Calculated density and mean nearest-neighbour distance for elemental crystals

Calculated data: density and mean nearest-neighbour distance of 11 elemental crystals. Method: GFN1-xTB. Program: tblite.

| crystal | structure | density (g/cm³) | mean nearest-neighbour distance (Å) |
|---|---|---|---|
| Ge | hcp | 6.57 | 2.9037 |
| Sn | P6_3/mmc | 5.72 | 2.8127 |
| Ge | R-3 | 5.38 | 2.4606 |
| Pd | bcc | 11.19 | 2.7373 |
| Ge | C2/m | 4.79 | 2.4875 |
| Ir | hcp | 20.72 | 2.7572 |
| Ge | P6_3/mmc | 4.95 | 2.5055 |
| Ru | Fmm2 | 11.73 | 2.6294 |
| Ti | P6/mmm | 4.37 | 2.7599 |
| Ti | bcc | 4.47 | 2.8487 |
| Pd | R-3m | 11.14 | 2.7812 |

There is no clear link between mean nearest-neighbour distance and density here. Compare Ir with Ti (P6/mmm). Mean nearest-neighbour distance: 2.7572 Å and 2.7599 Å, nearly the same. Density: 20.72 g/cm³ and 4.37 g/cm³, clearly different. For mean nearest-neighbour distance, the top value is 2.9037 Å, for Ge (hcp). The bottom value is 2.4606 Å, for Ge (R-3).